For 15 films with (11-20) faces, ionisation energy and electron affinity were computed with VASP 6.6.1 at the HSE06 level and are collected below. Before the present calculations, each structure was relaxed with PBEsol.

| crystal | crystal structure | film | ionisation energy (eV) | electron affinity (eV) |
|---|---|---|---|---|
| AlGaO3(11-20) | R3c | 9.8 Å | 8.2 | 4.29 |
| Cd2SeS(11-20) | P3m1 | 8.4 Å | 6.6 | 3.86 |
| K3Ca3C3S2O7F3(11-20) | – | 8 Å, S at the surface | 6.3 | 1.85 |
| Mg3ZnO4(11-20) | R-3m | 6.0 Å | 5.8 | 2.87 |
| GaAlAs2(11-20) | R3m | 10.1 Å | 5.6 | 4.19 |
| MnCdTe2(11-20) | P3m1 | 6.8 Å | 5.5 | 3.45 |
| Ag6TeO6(11-20) | R-3 | 5.1 Å | 5.5 | 4.46 |
| GaInAsP(11-20) | R3m | 8.1 Å | 5.5 | 3.63 |
| Hg3Te2Se(11-20) | P3m1 | 9.0 Å | 5.4 | 4.22 |
| B2PN(11-20) | R3m | 8.7 Å | 5.3 | 4.16 |
| Ge2TeS(11-20) | R3m | 4.0 Å | 5.2 | 3.76 |
| Ge3TeSeS(11-20) | P3m1 | 9.9 Å | 4.9 | 3.97 |
| GeSnTeSe(11-20) | R3m | 8.3 Å | 4.9 | 3.87 |
| ScInSO(11-20) | – | 7 Å, O at the surface | 4.8 | 2.87 |
| KScO2(11-20) | R-3m | 4.8 Å | 4.5 | 1.24 |

Within this table, electron affinity gives little indication of ionisation energy. Among all entries, AlGaO3(11-20) has the highest ionisation energy at 8.2 eV, while KScO2(11-20) has the lowest at 4.5 eV. The electron affinity barely separates Cd2SeS(11-20) (3.86 eV) from GeSnTeSe(11-20) (3.87 eV), whereas the ionisation energy does (6.6 eV versus 4.9 eV).